Calculated band gap, mean nearest-neighbour distance, maximum zone-centre phonon frequency without LO shift and minimum optical phonon frequency of crystals that contain sulfur

For 6 crystals that contain sulfur, the band gap, mean nearest-neighbour distance, maximum zone-centre phonon frequency without LO shift and minimum optical phonon frequency were calculated in VASP 6.6.1 at the rev-vdW-DF2 level and are listed in the table.

<table>
<tr><th>crystal</th><th>structure</th><th>band gap (eV)</th><th>mean nearest-neighbour distance (Å)</th><th>max. phonon at Γ, no LO shift (cm⁻¹)</th><th>min. optical phonon at Γ (cm⁻¹)</th></tr>
<tr><td>SnS2</td><td>P6_3/mmc</td><td>0.00</td><td>2.64</td><td>340.00</td><td>−102</td></tr>
<tr><td>Ge2SeS</td><td>P4/mmm</td><td>0.00</td><td>2.77</td><td>124.21</td><td>−126</td></tr>
<tr><td>GaInS2</td><td>R3m</td><td>0.82</td><td>2.45</td><td>318.25</td><td>58</td></tr>
<tr><td>MgPbS2</td><td>R3m</td><td>1.19</td><td>2.55</td><td>329.76</td><td>28</td></tr>
<tr><td>Al2SeS</td><td>Cm</td><td>1.55</td><td>2.38</td><td>464.09</td><td>138</td></tr>
<tr><td>ZrSO</td><td>P3m1</td><td>1.64</td><td>2.27</td><td>411.63</td><td>205</td></tr>
</table>

Crystals with a higher minimum optical phonon frequency mostly have a larger band gap as well. GaInS2 goes against this tendency. Its minimum optical phonon frequency is higher than that of MgPbS2 (58 cm⁻¹ against 28 cm⁻¹), yet its band gap is smaller (0.82 eV against 1.19 eV). The table lists imaginary phonon frequencies as negative numbers. Where one appears, the structure is not stable in this form.